## Calculated maximum atomic spin moment, change in volume per atom, gap between filled and empty levels and distance to the site's neighbours for copper-doped crystals

The table below contains 8 copper-doped crystals. For each of them it gives the maximum atomic spin moment, change in volume per atom, gap between filled and empty levels and distance to the site's neighbours, which were calculated with r2SCAN using the unnamed plane-wave code.

```
crystal    crystal structure                      defect  max. spin moment of an atom (μB)  change in volume (%)  gap between filled and empty levels (eV)  mean distance to neighbours (Å)
CdSe                wurtzite  Cu-doped, cell of 36 atoms                              0.29                  -1.8                                      0.00                            2.436
Mg2AlAgS4              I-42m  Cu-doped, cell of 40 atoms                              0.39                  -1.2                                      0.25                            2.321
MgZnSe2                 P3m1  Cu-doped, cell of 36 atoms                              0.35                  -0.4                                      0.00                            2.450
Nb2O5                   C2/c  Cu-doped, cell of 42 atoms                              1.08                  -0.4                                      0.69                            1.974
ZnAg2SiO4                 Pc  Cu-doped, cell of 32 atoms                              0.65                  -0.3                                      0.73                            1.970
MgWO4                   P2/c  Cu-doped, cell of 24 atoms                              0.72                  -0.2                                      0.52                            2.084
ZnGeN2                Pna2_1  Cu-doped, cell of 32 atoms                              0.56                  -0.2                                      0.30                            2.034
GaN                 wurtzite  Cu-doped, cell of 36 atoms                              0.73                   0.1                                      0.00                            1.981
```

Although Cu-doped ZnAg2SiO4 and Cu-doped GaN are almost equal in distance to the site's neighbours (1.970 Å against 1.981 Å), the gap between filled and empty levels of Cu-doped ZnAg2SiO4 is 0.73 eV and that of Cu-doped GaN is 0.00 eV. Crystals with a larger distance to the site's neighbours mostly have a smaller gap between filled and empty levels, though not in every case. Compare Cu-doped Mg2AlAgS4 with Cu-doped GaN. Although Cu-doped Mg2AlAgS4 has the larger distance to the site's neighbours (2.321 Å, against 1.981 Å for Cu-doped GaN), its gap between filled and empty levels of 0.25 eV is larger than the 0.00 eV of Cu-doped GaN. If the table is split into the 3 crystals that contain oxygen and the rest, the mean gap between filled and empty levels is 0.65 eV for the first group and 0.11 eV for the second.